### Minimum direct gaps of crystals of space group I-42d

The table below lists minimum direct gaps for 9 crystals of space group I-42d, calculated with WC in GPAW 26.7.0. Before these calculations, all structures were relaxed with r2SCAN. The mean atomic mass is not a calculated result. It follows directly from the formula.

| crystal | mean atomic mass (u) | minimum direct gap (eV) |
|---|---|---|
| AlAgTe2 | 97.51 | 1.0 |
| GaCuS2 | 49.35 | 0.8 |
| BeSiAs2 | 46.74 | 0.9 |
| MgGeN2 | 31.24 | 2.7 |
| AgGaS2 | 60.43 | 1.0 |
| MgGeP2 | 39.72 | 1.3 |
| MgSiP2 | 28.58 | 1.3 |
| CdGeP2 | 61.75 | 0.7 |
| Lu2SnTe | 149.06 | 0.3 |

There is a tendency for the mean atomic mass to go down as the minimum direct gap goes up, with some exceptions. The tendency does not hold for AlAgTe2 and GaCuS2. Although AlAgTe2 has the larger minimum direct gap, 1.0 eV compared with 0.8 eV, its mean atomic mass of 97.51 u is higher than the 49.35 u of GaCuS2. The largest minimum direct gap in the table belongs to MgGeN2 (2.7 eV), the smallest to Lu2SnTe (0.3 eV).